The energy above the bulk and mean nearest-neighbour distance of 7 single layers in this table come from PET-OMAD-S+D3(BJ) calculations in UPET.

\begin{tabular}{lrr}
\hline
crystal & energy above the bulk (J/m²) & mean nearest-neighbour distance (Å) \\
\hline
Bi2Te3 & 0.706 & 3.05 \\
Bi3SbTe3Se3 & 0.678 & 2.88 \\
Bi2Se3 & 0.644 & 2.86 \\
SbAsTe2Se & 0.754 & 2.84 \\
Bi2S3 & 0.555 & 2.75 \\
PbF4 & 0.262 & 2.05 \\
Zn2NCl & 0.467 & 2.03 \\
\hline
\end{tabular}

Bi2Te3 has the largest mean nearest-neighbour distance in the table, 3.05 Å, and Zn2NCl the smallest, 2.03 Å. The energy above the bulk and the mean nearest-neighbour distance tend to rise together: a higher energy above the bulk mostly comes with a larger mean nearest-neighbour distance. SbAsTe2Se does not fit this trend. Its energy above the bulk is higher than that of Bi3SbTe3Se3 (0.754 J/m² against 0.678 J/m²), yet its mean nearest-neighbour distance is smaller (2.84 Å against 2.88 Å).